### Table of density and mean nearest-neighbour distance for crystals of space group Cm that contain oxygen

Values of density and mean nearest-neighbour distance are given for 13 crystals of space group Cm that contain oxygen. All were calculated with MACE-MPA-0 in MACE.

| crystal | density (g/cm³) | mean nearest-neighbour distance (Å) |
|---|---|---|
| NaLaZrHfO6 | 6.405 | 2.15 |
| ZrHfN2O | 8.492 | 2.14 |
| YScO3 | 4.332 | 2.12 |
| Zn3CdHg2O6 | 8.228 | 2.07 |
| ZrTiSnPb3O9 | 7.827 | 2.07 |
| LaScTa2O8 | 6.711 | 2.00 |
| Mg3Zn4O7 | 4.299 | 1.99 |
| Al3InCd2O8 | 5.531 | 1.97 |
| ZrHfTi2O8 | 5.136 | 1.96 |
| Al3BiO6 | 5.291 | 1.88 |
| HfIn4Si2GeO14 | 5.556 | 1.81 |
| Be5CdO6 | 4.134 | 1.68 |
| LiCNO | 1.704 | 1.45 |

A larger mean nearest-neighbour distance mostly goes with a higher density in this set. Against the trend, YScO3, although its mean nearest-neighbour distance (2.12 Å) is larger than that of HfIn4Si2GeO14 (1.81 Å), has a density of 4.332 g/cm³, which is lower than the 5.556 g/cm³ of HfIn4Si2GeO14.